**Crystals of space group P2/m that contain oxygen: bulk modulus, Young's modulus and lattice parameter b**

Listed below are 7 crystals of space group P2/m that contain oxygen. For each, the bulk modulus, Young's modulus and lattice parameter b were calculated with PET-MAD-S 1.6, using UPET 0.3.1.

| crystal | bulk modulus (GPa) | Young's modulus (GPa) | b (Å) |
|---|---|---|---|
| NbVMo2O8 | 233.9 | 294.8 | 2.817 |
| Co2PdPtO4 | 240.1 | 273.1 | 2.830 |
| Ti3WO8 | 222.8 | 265.6 | 2.911 |
| Ru3WO8 | 222.9 | 230.4 | 3.045 |
| TiNbRu2O8 | 217.9 | 222.8 | 3.040 |
| Co2PdPbO4 | 182.0 | 187.7 | 2.924 |
| ZrWGe4O8 | 55.9 | 91.4 | 3.021 |

The bulk modulus mostly rises with the Young's modulus. Crystals with a higher Young's modulus usually show a higher bulk modulus. NbVMo2O8 and Co2PdPtO4 form an exception. The Young's modulus of NbVMo2O8 is 294.8 GPa, against 273.1 GPa for Co2PdPtO4. The bulk modulus of NbVMo2O8 is 233.9 GPa, which is lower than the 240.1 GPa of Co2PdPtO4. The highest bulk modulus in the table belongs to Co2PdPtO4, at 240.1 GPa. The lowest belongs to ZrWGe4O8, at 55.9 GPa. Some crystals in this list exist only on paper. The calculations do not show whether they can be made.